### Calculated mean nearest-neighbour distance and density of crystals that contain zirconium

Here we look at 10 crystals that contain zirconium. Their mean nearest-neighbour distance and density, as listed below, are results of calculations with PET-OMat-S, performed in UPET 0.3.1. The mean atomic mass given in the table is not a result of the calculations. It follows directly from the chemical formula.

| crystal | mean nearest-neighbour distance (Å) | mean atomic mass (u) | density (g/cm³) |
|---|---|---|---|
| ZrTi3Si4 (Pmmm) | 2.6401 | 43 | 4.636 |
| Zr2HfCrF12 (R-3m) | 2.0474 | 40 | 3.624 |
| ZrHf2TiN4 (Cmmm) | 2.2207 | 69 | 10.143 |
| ZrTiMo2N4 (Pmm2) | 2.1594 | 48 | 7.676 |
| CaZrPt6 (P4/mmm) | 2.8383 | 163 | 16.006 |
| ZrTi2PdSi4 (Pmmm) | 2.5932 | 51 | 5.435 |
| Ba3ZrTi2O9 (P4mm) | 2.1567 | 50 | 5.887 |
| ZrTiSn2S8 (C2/m) | 2.5120 | 53 | 3.751 |
| ZrSi5N8 (Pm) | 1.7612 | 25 | 3.490 |
| Zr2InSe3 (P-3m1) | 2.8397 | 89 | 5.987 |

Among these crystals, the density is highest for CaZrPt6 and lowest for ZrSi5N8, with values of 16.006 g/cm³ and 3.490 g/cm³ respectively. When we compare mean atomic mass and density, we find that the two tend to rise together: a higher mean atomic mass mostly goes with a higher density. The trend does not hold for ZrTiSn2S8 and ZrTiMo2N4. Although the mean atomic mass of ZrTiSn2S8 is higher (53 u compared with 48 u), its density of 3.751 g/cm³ is lower than the 7.676 g/cm³ of ZrTiMo2N4. Although the atoms of ZrTiSn2S8 are heavier on average than those of ZrTiMo2N4, ZrTiSn2S8 has the lower density. This follows from the volumes per atom, 23.353 Å³ for ZrTiSn2S8 and 10.465 Å³ for ZrTiMo2N4. Density equals mean atomic mass divided by volume per atom, and here the larger volume outweighs the larger mass.